### Calculated minimum optical phonon frequency, formation energy and maximum zone-centre phonon frequency without LO shift for a set of crystals that contain lead

The table lists the minimum optical phonon frequency, formation energy and maximum zone-centre phonon frequency without LO shift of 9 crystals that contain lead, calculated at the PBE level with VASP 6.6.1.

| crystal | structure | min. optical phonon at Γ (cm⁻¹) | formation energy (eV/atom) | max. phonon at Γ, no LO shift (cm⁻¹) |
|---|---|---|---|---|
| FeRu2Pb | Heusler | 159.88 | 0.38 | 179.52 |
| ScAuPb2 | Heusler | 42.99 | -0.06 | 122.56 |
| CdPbTeSe | R3m | 42.64 | -0.42 | 124.23 |
| Pb3Se2S | P-3m1 | 31.48 | -0.56 | 192.01 |
| LiPbI3 | cubic perovskite | -145.07 | -0.66 | 71.43 |
| NbPbAsO6 | P312 | -50.41 | -1.80 | 703.78 |
| TaPbO3 | cubic perovskite | 52.61 | -2.05 | 523.17 |
| YTaPb2O6 | P4/mmm | -247.76 | -2.22 | 772.91 |
| Sr2TiPbO6 | Fm-3m | -169.49 | -2.37 | 758.26 |

The formation energy ranges from -2.37 eV/atom for Sr2TiPbO6 to 0.38 eV/atom for FeRu2Pb. The data indicate an inverse tendency: where the formation energy is higher, the maximum zone-centre phonon frequency without LO shift is mostly lower. One departure from the trend concerns FeRu2Pb and LiPbI3: the formation energy of FeRu2Pb is higher (0.38 eV/atom versus -0.66 eV/atom), yet its maximum zone-centre phonon frequency without LO shift (179.52 cm⁻¹) is higher than that of LiPbI3 (71.43 cm⁻¹). The mean formation energy is -2.11 eV/atom for the 4 crystals that contain oxygen and -0.26 eV/atom for all others. Imaginary phonon frequencies are listed in the table as negative values. A structure that exhibits them cannot be regarded as stable in its present form.